Poisson's ratio, maximum zone-centre phonon frequency without LO shift and mean nearest-neighbour distance for a set of crystals of space group R3

Calculations with MACE-MPA-0 in MACE were carried out for 9 crystals of space group R3, and the resulting Poisson's ratio, maximum zone-centre phonon frequency without LO shift and mean nearest-neighbour distance are collected in the table.

\begin{tabular}{lrrr}
\hline
crystal & Poisson's ratio & max. phonon at Γ, no LO shift (cm⁻¹) & mean nearest-neighbour distance (Å) \\
\hline
Ni2PtTeO6 & 0.352 & 583.86 & 2.07 \\
Zr2FeCuO6 & 0.353 & 599.38 & 2.07 \\
Sc2RuBiO6 & 0.362 & 546.81 & 2.08 \\
Ni4P3S5 & 0.259 & 383.34 & 2.19 \\
TaWMoN3 & 0.313 & 578.93 & 2.19 \\
Pd3PtSi4 & 0.443 & 256.73 & 2.49 \\
Al2GeSnO6 & 0.300 & 708.03 & 1.96 \\
VCr2AlSe6 & 0.218 & 271.77 & 2.53 \\
Ta2PbO6 & 0.223 & 879.34 & 2.04 \\
\hline
\end{tabular}

In terms of Poisson's ratio, Pd3PtSi4 comes out on top with 0.443, and VCr2AlSe6 at the bottom with 0.218. Within this table, Poisson's ratio cannot be predicted from maximum zone-centre phonon frequency without LO shift in any evident way.